# Change in volume per atom, maximum gap near the Fermi level and distance to the site's neighbours of point defects in crystals that contain sulfur

This brief covers 14 point defects in crystals that contain sulfur. Their change in volume per atom, maximum gap near the Fermi level and distance to the site's neighbours were calculated with r2SCAN, run in VASP.

| crystal | crystal structure | defect | change in volume (%) | max. gap near the Fermi level (eV) | mean distance to neighbours (Å) |
|---|---|---|---|---|---|
| Cs4Au6S5 | P31m | 12.5% Ba | -2.9 | 2.532 | 3.93 |
| AgGaS2 | I-42d | O-doped, cell of 32 atoms | -2.8 | 1.377 | 2.18 |
| PbS | rock salt | Mn-doped, cell of 32 atoms | -1.6 | 0.661 | 2.78 |
| Cd4Te2SeS | R3m | Ag-doped, cell of 32 atoms | -0.7 | 0.680 | 2.68 |
| ZnS | P6_3mc | 16.7% P | 0.1 | 1.530 | 2.37 |
| NaCrS2 | R-3m | 7.14% P | 0.3 | 0.889 | 2.36 |
| HfTiS4 | Pc | Cl-doped, cell of 24 atoms | 0.4 | 0.471 | 2.59 |
| InS | Pnnm | 6.25% Te | 0.8 | 1.167 | 2.83 |
| Zn2SeS | P3m1 | 5.56% Al | 1.5 | 1.827 | 2.34 |
| CdS | zinc blende | Sb-doped, cell of 32 atoms | 2.3 | 1.372 | 2.68 |
| Lu4S5O | C2 | 20% As | 2.7 | 0.969 | 2.87 |
| Mg3Se2S | I-4m2 | 25% Sb | 4.7 | 1.787 | 2.76 |
| NaLi3S2 | Fd-3m | Sr-doped, cell of 24 atoms | 6.6 | 3.661 | 3.14 |
| Zn2GaCuS4 | I-42m | 25% Br | 11.1 | 0.608 | 2.66 |

The maximum gap near the Fermi level of Sr-doped NaLi3S2 is the largest in the table, at 3.661 eV, and that of Cl-doped HfTiS4 the smallest, at 0.471 eV. In this table the maximum gap near the Fermi level and the distance to the site's neighbours show no clear relation.